# Calculated surface energy and band gap of films with (100) faces that contain phosphorus

Below are 11 films with (100) faces that contain phosphorus with their surface energy and band gap, each calculated with PBEsol using Quantum ESPRESSO.

| crystal | crystal structure | film | surface energy (J/m²) | band gap (eV) |
|---|---|---|---|---|
| MnP(100) | Pnma | 10.3 Å | 2.90 | 0.000 |
| CaCo2P2(100) | I4/mmm | 5.7 Å | 1.60 | 0.000 |
| NbPSe(100) | Immm | 5.1 Å | 1.43 | 0.000 |
| Ga2In3P5(100) | C2 | 9.0 Å | 1.08 | 1.043 |
| Al2GaP2N(100) | Imm2 | 9.0 Å | 0.95 | 0.823 |
| BaCu2AsP(100) | I4mm | 6.1 Å | 0.90 | 0.000 |
| Ga2InB2P5(100) | I-4m2 | 7.2 Å | 0.83 | 0.000 |
| GaIn2P3(100) | Imm2 | 6.1 Å | 0.78 | 0.496 |
| Ga2InSbP2(100) | I-4m2 | 6.2 Å | 0.70 | 0.000 |
| In5SbP4(100) | I-4m2 | 6.4 Å | 0.65 | 0.000 |
| BaLiGaP2(100) | I-4m2 | 4.0 Å | 0.63 | 0.898 |

Across the table, the surface energy does not follow the band gap in any obvious way. The surface energy spans from 0.63 J/m² for BaLiGaP2(100) to 2.90 J/m² for MnP(100). The 6 crystals that contain gallium have a mean surface energy of 0.83 J/m², and the others one of 1.50 J/m².